Here you find 10 crystals of space group P2 that contain oxygen, each with its effective electron mass, minimum direct gap, density and lattice parameter b. These numbers come from PBEsol calculations run in GPAW 26.7.0.

```
crystal     electron mass (mₑ)  minimum direct gap (eV)  density (g/cm³)  b (Å)
SiGeO4                    0.50                    4.131            3.448   4.95
HfSiGeO6                  0.67                    4.594            3.778   6.13
Na6BiSbO8                 0.42                    1.404            4.875   6.65
ZrHfTi2O8                 3.44                    2.849            5.373   5.49
HfTi2SnO8                 1.22                    3.174            5.691   5.47
Sc2TaNbO8                 1.95                    3.685            5.908   5.67
ZrSiGePbO8                0.36                    1.646            6.843   5.61
LaScTa2O8                 2.33                    3.983            7.372   5.67
MgHfTa2O8                 1.21                    3.896            8.293   5.70
AuW2SbO8                  1.96                    1.460            8.500   5.73
```

If you sort the crystals by lattice parameter b, the minimum direct gap does not rise or fall in any clear pattern. LaScTa2O8 and AuW2SbO8 have nearly the same lattice parameter b (5.67 Å and 5.73 Å), but clearly different values of the minimum direct gap: 3.983 eV and 1.460 eV.